Density and volume per atom of crystals that contain caesium

Below are 15 crystals that contain caesium. The density and volume per atom shown for them are PET-OMat-S results from UPET 0.3.1.

| crystal | structure | density (g/cm³) | volume per atom (Å³) |
|---|---|---|---|
| CsLiMoS4 | F-43m | 2.098 | 41.160 |
| CsK2GaCl6 | Fm-3m | 2.330 | 35.169 |
| Cs2NaVCl6 | Fm-3m | 3.180 | 28.848 |
| Cs2NaAlH6 | Fm-3m | 3.312 | 16.138 |
| CsCaBr3 | cubic perovskite | 3.565 | 38.450 |
| Cs2KScI6 | Fm-3m | 3.710 | 49.737 |
| CsLiZnF4 | P4/mmm | 3.848 | 17.337 |
| CsTlCl3 | Fm-3m | 4.054 | 36.347 |
| CsAgCl2 | Cmcm | 4.102 | 31.539 |
| CsBaI3 | Pnma | 4.104 | 52.679 |
| CsGeBr3 | cubic perovskite | 4.171 | 35.450 |
| CsCdBr3 | P6_3/mmc | 4.289 | 37.556 |
| CsGeI3 | cubic perovskite | 4.474 | 43.514 |
| CsFe2Se3 | Cmcm | 4.655 | 28.626 |
| Cs2InTlF6 | Fm-3m | 5.203 | 22.309 |

In the table, CsBaI3 has the largest volume per atom. That value is 52.679 Å³. At the other end sits Cs2NaAlH6, with 16.138 Å³. Does the volume per atom follow the density? In this table, not in any clear way. Density equals mean atomic mass over volume per atom. If the mass is in u and the volume in Å³, the factor 1.6605 converts the ratio to g/cm³. CsBaI3 and CsGeBr3 almost match in density: 4.104 g/cm³ against 4.171 g/cm³. In volume per atom they differ clearly: 52.679 Å³ against 35.450 Å³.